### Computed band gaps for a set of crystals of space group C2

The following table summarises calculated band gaps for 16 crystals of space group C2, obtained with PBE in Quantum ESPRESSO. The crystal structures used here had been relaxed beforehand with PBEsol. The column for the mean atomic mass requires no calculation, as its values are determined by the chemical formula alone.

```
crystal	mean atomic mass (u)	band gap (eV)
ScAlSi2O7	21.8	4.794
ScGaSi2O7	25.7	4.256
YScSi2O7	27.5	4.828
Si3SnO8	27.6	3.570
ScInSi2O7	29.8	3.727
V2FeCuO7	30.3	0.000
ZrSiO4	30.6	4.866
Si5Ge2C3	32.2	0.525
ZrTiO4	33.8	2.581
Sc2Al2GaInN6	34.4	2.022
LuYSi2O7	39.3	5.029
LiAg3Sn2H4	57.2	0.000
LiAg3Pt2H4	72.5	0.000
VInAs	80.2	0.000
Ta2W2MoN5	89.6	0.000
Co3W2Mo3	104.0	0.000
```

The band gap decreases monotonically along ScAlSi2O7 4.794 eV, ScGaSi2O7 4.256 eV, ScInSi2O7 3.727 eV, in which one element is replaced by the next heavier member of its group. The mean atomic mass and the band gap broadly move in opposite directions. Where the mean atomic mass is higher, the band gap is usually smaller. A counterexample is provided by LuYSi2O7, whose mean atomic mass of 39.3 u is higher than the 27.6 u of Si3SnO8, while its band gap of 5.029 eV is larger than that of Si3SnO8, which is 3.570 eV. For ScInSi2O7 and V2FeCuO7, the mean atomic mass takes almost the same value (29.8 u and 30.3 u), whereas the band gap clearly does not (3.727 eV and 0.000 eV).